Worked example with films with (111) faces: ionisation energy, minimum direct gap and electron affinity

The table below lists the ionisation energy, minimum direct gap and electron affinity of 11 films with (111) faces, all calculated with HSE06 in VASP. These calculations start from structures that had already been relaxed with PBEsol.

| crystal | crystal structure | film | ionisation energy (eV) | minimum direct gap (eV) | electron affinity (eV) |
|---|---|---|---|---|---|
| CaF2(111) | fluorite | 15.7 Å | 9.667 | 8.802 | 1.08 |
| Sr3Cl2F4(111) | – | 10 Å, Cl at the surface | 9.612 | 6.918 | 2.69 |
| SrF2(111) | – | 10 Å, F at the surface | 9.327 | 8.317 | 1.08 |
| Si3F(111) | – | 9 Å, H-capped, F at the surface | 7.157 | 2.170 | 5.57 |
| Sr3H2F4(111) | – | 10 Å, H at the surface | 6.441 | 6.001 | 1.05 |
| Ge3Cl(111) | – | 10 Å, H-capped, Cl at the surface | 6.316 | 0.995 | 5.32 |
| Cu2O(111) | Pn-3m | 4.9 Å | 5.978 | 2.076 | 3.93 |
| Ag2O(111) | Pn-3m | 5.4 Å | 5.953 | 1.657 | 4.30 |
| Ge4Br(111) | – | 13 Å, H-capped, Br at the surface | 5.832 | 0.906 | 4.93 |
| Li2Se(111) | antifluorite | 6.9 Å | 5.277 | 4.007 | 1.27 |
| C(111) | diamond | 10.3 Å, H-capped | 4.213 | 3.384 | 0.83 |

- Looking down the column, Si3F(111) has the largest electron affinity in the table (5.57 eV), while C(111) has the smallest (0.83 eV).
- As a general pattern, the minimum direct gap tends to be smaller where the electron affinity is larger. Some crystals may not follow it.
- Looking closely, Sr3Cl2F4(111) and C(111) do not fit the pattern. The electron affinity is 2.69 eV for Sr3Cl2F4(111) and 0.83 eV for C(111), while the minimum direct gap is 6.918 eV for Sr3Cl2F4(111) and 3.384 eV for C(111), so the minimum direct gap of Sr3Cl2F4(111) is larger.
- Likewise, comparing Si3F(111) and Ag2O(111) shows that the tendency does not always hold. The electron affinity is larger for Si3F(111) (5.57 eV) than for Ag2O(111) (4.30 eV), but the minimum direct gap is larger for Si3F(111) (2.170 eV) than for Ag2O(111) (1.657 eV).
- Splitting the table into two groups helps. Those that contain strontium, 3 crystals in all, average 1.61 eV in electron affinity, compared with 3.40 eV for the rest.